# Table of formation energy, band gap and mean nearest-neighbour distance: crystals of space group Cm

The table lists 10 crystals of space group Cm with their formation energy, band gap and mean nearest-neighbour distance, all calculated with LDA in CP2K.

| crystal | formation energy (eV/atom) | band gap (eV) | mean nearest-neighbour distance (Å) |
|---|---|---|---|
| Sb6Se5C5 | 0.84 | 0.00 | 2.150 |
| Si2C | 0.24 | 0.00 | 1.846 |
| Co3Ni3Sn4S4 | -0.43 | 0.00 | 2.272 |
| MoSnS4 | -0.48 | 0.00 | 2.421 |
| Zn2CdTe2S | -0.51 | 0.68 | 2.450 |
| AlGa3P2N2 | -0.51 | 0.00 | 2.047 |
| MgCdSeS | -0.94 | 1.35 | 2.504 |
| ScGaInN3 | -0.96 | 1.48 | 2.015 |
| ZnCdBr2Cl2 | -1.22 | 2.87 | 2.522 |
| Sc2GaInS6 | -1.39 | 1.24 | 2.379 |

Averaged over the 3 crystals that contain cadmium, the band gap is 1.63 eV. Over the rest it is 0.39 eV. On the whole, the formation energy falls as the band gap rises: where the band gap is larger, the formation energy tends to be lower. This does not hold for ScGaInN3 against Sc2GaInS6. With 1.48 eV its band gap is larger than the 1.24 eV of Sc2GaInS6, but its formation energy is higher: -0.96 eV/atom compared with -1.39 eV/atom.